The density of states near the Fermi level, degree of spin polarisation near the Fermi level and net spin moment per atom in this table belong to 9 crystals of space group P4/mmm that contain platinum and result from calculations with PBE in FLEUR MaX-R8.1. The crystal structures were relaxed with PBEsol before these calculations. Note the difference in origin: the calculations give the other values, while the formula gives the mean atomic mass.

| crystal | DOS within 0.2 eV of the Fermi level (states/eV per atom) | degree of spin polarisation (%) | net moment per atom (μB) | mean atomic mass (u) |
|---|---|---|---|---|
| Mn5Ni2Pt3 | 0.62 | 31.12 | 2.14 | 98 |
| Mn5Co4Pt | 0.73 | 76.55 | 2.09 | 71 |
| Fe3Co2Pt | 0.71 | 53.71 | 1.98 | 80 |
| FeCo6Pt | 1.14 | 65.87 | 1.60 | 76 |
| Fe4Ni3Pt | 0.63 | 34.55 | 1.60 | 74 |
| Fe2CoPt5 | 0.76 | 20.85 | 1.24 | 143 |
| MnFePt6 | 0.80 | 2.34 | 1.10 | 160 |
| CoNi6Pt | 1.42 | 71.18 | 0.75 | 76 |
| CoPtW6 | 0.92 | 3.42 | 0.04 | 170 |

- In general, a higher density of states near the Fermi level goes with a smaller net spin moment per atom in this table.
- Mn5Co4Pt does not fit this tendency: its density of states near the Fermi level is higher than that of Fe4Ni3Pt (0.73 states/eV per atom against 0.63 states/eV per atom), yet its net spin moment per atom is larger, 2.09 μB against 1.60 μB.
- You find a further exception in FeCo6Pt and MnFePt6. Although FeCo6Pt has the higher density of states near the Fermi level, 1.14 states/eV per atom compared with 0.80 states/eV per atom for MnFePt6, its net spin moment per atom of 1.60 μB is larger than the 1.10 μB of MnFePt6.
- The density of states near the Fermi level ranges from 0.62 states/eV per atom for Mn5Ni2Pt3 up to 1.42 states/eV per atom for CoNi6Pt.